Volume per atom, transverse speed of sound and longitudinal speed of sound of crystals of space group Amm2

Calculated data: volume per atom, transverse speed of sound and longitudinal speed of sound of 18 crystals of space group Amm2. Method: PET-OMat-S. Program: UPET.

| crystal | volume per atom (Å³) | transverse speed of sound (km/s) | longitudinal speed of sound (km/s) |
|---|---|---|---|
| B8SbAsP6 | 12.717 | 5.8 | 9.027 |
| CoNiB2 | 7.912 | 4.1 | 7.742 |
| TaNb4P5 | 16.157 | 4.0 | 6.905 |
| MnFe3Co4B4 | 8.817 | 4.0 | 6.911 |
| TiW2CN2 | 10.298 | 4.0 | 6.861 |
| Ti3WSi8 | 14.312 | 3.9 | 6.840 |
| TaW2CN2 | 10.669 | 3.6 | 6.368 |
| TaWMoP3 | 15.016 | 3.6 | 6.130 |
| Al3NiCuRh | 12.969 | 3.1 | 6.019 |
| MnFeNi9Pt | 11.487 | 2.9 | 5.505 |
| GaIn3P4 | 25.016 | 2.7 | 4.884 |
| Hf2Ni8As3P | 13.004 | 2.6 | 5.179 |
| Pd2Pt3RuSi3 | 14.681 | 2.3 | 4.763 |
| Mg7ZnTe2Se6 | 28.234 | 2.1 | 4.231 |
| AlIn3BiAs3 | 30.403 | 2.0 | 3.652 |
| MgZnCd2Se4 | 27.492 | 2.0 | 3.857 |
| Fe8Te6SeS | 22.135 | 1.7 | 2.897 |
| RbKBaSr5 | 60.991 | 1.3 | 2.319 |

- Longitudinal speed of sound and volume per atom tend to move in opposite directions. Where the longitudinal speed of sound is higher, the volume per atom is mostly smaller.
- TaNb4P5 goes against this: its longitudinal speed of sound is higher than that of MnFeNi9Pt (6.905 km/s against 5.505 km/s), yet its volume per atom is larger (16.157 Å³ against 11.487 Å³).
- B8SbAsP6 against TiW2CN2 is likewise an exception. Longitudinal speed of sound: 9.027 km/s for B8SbAsP6, 6.861 km/s for TiW2CN2. Volume per atom: 12.717 Å³ for B8SbAsP6, 10.298 Å³ for TiW2CN2. So B8SbAsP6 has the higher longitudinal speed of sound but the larger volume per atom.
- For volume per atom, the top value is 60.991 Å³, for RbKBaSr5. The bottom value is 7.912 Å³, for CoNiB2.
- The mean volume per atom is 9.815 Å³ over the 3 crystals that contain boron. Over the others it is 20.858 Å³.